What follows is a table of 12 crystals of space group I4/mcm. The volume per atom and maximum atomic spin moment given for each were calculated in VASP 6.6.1 with PBE+U.

```
crystal     volume per atom (Å³)  max. spin moment of an atom (μB)
LaV2F11                    14.81                               1.0
BaNi2B2O6                  14.12                               1.8
SrAl2Ni2O6                 14.31                               1.8
Ca3VO4F                    13.15                               1.8
K3CoF5                     18.05                               2.7
Ba3CoO4F                   17.34                               2.9
MnInF4                     16.19                               3.9
FeAuF4                     12.53                               4.4
CsFe2F7                    16.33                               4.4
MnHgF4                     13.70                               4.7
EuCd2Ni4                   17.54                               6.7
GdIn4Co9                   15.42                               7.0
```

Of all the crystals in the table, K3CoF5 has the largest volume per atom, 18.05 Å³, and FeAuF4 the smallest, 12.53 Å³. For the crystals at hand, the maximum atomic spin moment does not follow the volume per atom in any recognisable way.

For Ba3CoO4F the volume per atom is 17.34 Å³, for EuCd2Ni4 it is 17.54 Å³, hardly different. The maximum atomic spin moment of the two, 2.9 μB and 6.7 μB, differs clearly. Among the 3 crystals that contain cobalt, the mean volume per atom is 16.94 Å³. The remaining crystals have a mean of 14.74 Å³.

Whether all of these crystals can be made is not something a calculation of this kind can show, and some are known only on paper.